**Minimum direct gaps for a set of crystals of three elements**

Here we consider 8 crystals of three elements and report their minimum direct gaps, which were calculated at the optB86b-vdW level with VASP. Before these calculations, the crystal structures had been relaxed with r2SCAN+rVV10. Unlike the other columns, the mean atomic mass is fixed by the formula and needs no calculation.

```
crystal   structure  minimum direct gap (eV)  mean atomic mass (u)
PbBi2Te4       R-3m                     0.57                162.22
Sn2TeSe      P2_1/m                     0.59                111.00
Ge7SnSe8         Cm                     0.82                 78.68
Ag2WSe4       I-42m                     1.32                102.21
WMo3S8         Pmm2                     1.54                 60.68
GeSnS3       P2_1/c                     1.64                 57.50
ZnMoO4       I4_1/a                     1.79                 37.55
ZnSeO4       I4_1/a                     2.59                 34.72
```

Among these crystals, ZnSeO4 has the largest minimum direct gap, at 2.59 eV, while PbBi2Te4 has the smallest, at 0.57 eV. In most cases, a crystal with a larger minimum direct gap than another has a lower mean atomic mass. An example of an exception is provided by Ag2WSe4 and Ge7SnSe8. The minimum direct gap is larger for Ag2WSe4 (1.32 eV) than for Ge7SnSe8 (0.82 eV), but the mean atomic mass is higher for Ag2WSe4, at 102.21 u against 78.68 u.